Calculations with r2SCAN+D3(BJ) in VASP provided the distance to the site's neighbours, change in volume per atom and density of states near the Fermi level for the 18 point defects in crystals that contain titanium in the following table.

| crystal | crystal structure | defect | mean distance to neighbours (Å) | change in volume (%) | DOS within 0.4 eV of the Fermi level (states/eV per atom) |
|---|---|---|---|---|---|
| TiMoTe2Se2 | P3m1 | P-doped, cell of 24 atoms | 2.39 | -1.185 | 0.300 |
| ZrHfTi2Se8 | P3m1 | 4.17% P | 2.43 | -1.326 | 0.191 |
| TiMoSe2S2 | P3m1 | 25% As | 2.51 | 0.838 | 0.451 |
| HfTi4Se5S5 | P3m1 | 6.67% As | 2.52 | -0.608 | 0.241 |
| TiMoS4 | P-6m2 | As-doped, cell of 24 atoms | 2.54 | -0.234 | 0.361 |
| TiMoTe2S2 | P3m1 | Cl-doped, cell of 24 atoms | 2.54 | 0.354 | 0.506 |
| TiSn2S6 | P-31m | 16.7% Sb | 2.55 | -0.041 | 0.165 |
| TiWMoS6 | P3m1 | 16.7% As | 2.55 | -0.485 | 0.474 |
| TiMoSe4 | P-6m2 | 25% Nb | 2.57 | 0.120 | 0.330 |
| Zr2TiSe6 | C2/m | Ta-doped, cell of 27 atoms | 2.59 | -1.771 | 0.310 |
| ZrTiSe2S2 | Pm | As-doped, cell of 24 atoms | 2.61 | -0.965 | 0.185 |
| Ti2SnS6 | P-31m | Bi-doped, cell of 27 atoms | 2.66 | 3.834 | 0.178 |
| TiTaMo2S8 | Pmm2 | As-doped, cell of 48 atoms | 2.67 | 0.295 | 0.454 |
| TiPt3Se7S | Pm | 14.3% Br | 2.75 | 0.753 | 0.313 |
| TiPdMoS6 | Cm | Sb-doped, cell of 27 atoms | 2.78 | 1.351 | 0.264 |
| TiNbSe | P4/nmm | Te-doped, cell of 24 atoms | 2.80 | 2.244 | 0.604 |
| HfTiTe2Se2 | P3m1 | Sn-doped, cell of 24 atoms | 2.81 | 3.496 | 0.236 |
| ZrTiSe4 | P2/m | 25% Bi | 3.00 | 5.272 | 0.493 |

Where the distance to the site's neighbours is larger, the change in volume per atom is in most cases larger too. One case against the tendency: As-doped ZrTiSe2S2, with a larger distance to the site's neighbours than TiMoSe2S2 with 25% As (2.61 Å against 2.51 Å), has a change in volume per atom of -0.965 %, which is smaller than the 0.838 % of TiMoSe2S2 with 25% As. A further exception is found for Ta-doped Zr2TiSe6 and As-doped TiMoS4: Ta-doped Zr2TiSe6 has the larger distance to the site's neighbours (2.59 Å against 2.54 Å), yet its change in volume per atom is smaller, at -1.771 % compared with -0.234 % for As-doped TiMoS4. Of all entries, ZrTiSe4 with 25% Bi has the largest distance to the site's neighbours (3.00 Å) and P-doped TiMoTe2Se2 the smallest (2.39 Å). A close match in distance to the site's neighbours does not mean a close match in change in volume per atom: Bi-doped Ti2SnS6 and As-doped TiTaMo2S8 have 2.66 Å and 2.67 Å, but 3.834 % and 0.295 %.